This table covers 15 films with (100) faces that contain nitrogen. For each crystal it gives the surface energy and mean nearest-neighbour distance. The values come from calculations with PET-OMat-S, run in UPET.

```
crystal	crystal structure	film	surface energy (J/m²)	mean nearest-neighbour distance (Å)
Al2GaAsN2(100)	I-4m2	6.8 Å	0.8	1.9781
Hf2Mo2CN(100)	Cmmm	10.4 Å	1.7	2.1286
Sc2AlN3(100)	Cmc2_1	5.3 Å	1.4	1.9707
TaWN2(100)	Imm2	8.8 Å	2.1	2.1355
ZrTi5N6(100)	C2/m	19.2 Å	1.4	2.1033
Zr5HfN6(100)	C2/m	6.9 Å	1.2	2.2458
ZrHfN(100)	Pmn2_1	4.9 Å	2.1	2.1006
AlIn2N3(100)	Cmc2_1	10.2 Å	1.5	1.9811
AlFe6AsN2(100)	I-42m	10.4 Å	1.6	1.9726
TaNO(100)	C2/m	6.2 Å	0.8	1.9544
La2BiN(100)	P4/nmm	4.8 Å	0.6	2.4870
ZnSiN2(100)	Pna2_1	5.2 Å	1.6	1.7289
Sc3AlN4(100)	I4/mmm	4.4 Å	1.0	2.0599
Sc5InN6(100)	C2/m	14.3 Å	2.6	2.1808
La3Ni2B2N3(100)	I4/mmm	3.7 Å	1.1	1.9069
```

The largest mean nearest-neighbour distance belongs to La2BiN(100). The smallest mean nearest-neighbour distance belongs to ZnSiN2(100). The mean nearest-neighbour distance does not follow the surface energy in any clear way here.